Computed net spin moment per atom, degree of spin polarisation near the Fermi level and density of states near the Fermi level across crystals of two elements

Calculations with AM05 in Quantum ESPRESSO provided the net spin moment per atom, degree of spin polarisation near the Fermi level and density of states near the Fermi level of 9 crystals of two elements, which are summarized in the table below. Structural relaxation had been done separately, with PBEsol, prior to the calculations reported here. The mean atomic mass requires no calculation of the crystal. It is obtained from the formula alone.

\begin{tabular}{lrrrrr}
\hline
crystal & structure & mean atomic mass (u) & net moment per atom (μB) & degree of spin polarisation (\%) & DOS within 0.2 eV of the Fermi level (states/eV per atom) \\
\hline
Ni2Pd & P-6m2 & 75 & 0.56 & 80.39 & 1.956 \\
Fe2Pd & P-6m2 & 73 & 1.56 & 14.05 & 1.620 \\
YCo5 & P6/mmm & 64 & 1.18 & 78.05 & 1.512 \\
ScCo5 & P6/mmm & 57 & 1.17 & 76.20 & 1.430 \\
CoCu & WC type & 61 & 0.80 & 67.72 & 1.062 \\
Fe3Pt5 & Pm & 143 & 1.24 & 26.29 & 0.925 \\
FePd3 & Cu3Au type & 94 & 1.08 & 52.32 & 0.903 \\
FePt & P4/mmm & 125 & 1.62 & 37.54 & 0.651 \\
GaFe3 & P6\_3/mmc & 59 & 1.62 & 9.80 & 0.644 \\
\hline
\end{tabular}

There is a general tendency for the degree of spin polarisation near the Fermi level to be lower in crystals whose net spin moment per atom is larger. Not every pair follows the rule. For YCo5 the net spin moment per atom is 1.18 μB and for CoCu it is 0.80 μB, yet the degree of spin polarisation near the Fermi level of YCo5 (78.05 %) is higher than that of CoCu (67.72 %). If the table is split into the 5 crystals that contain iron and the remainder, the mean net spin moment per atom is 1.42 μB in the first group and 0.93 μB in the second.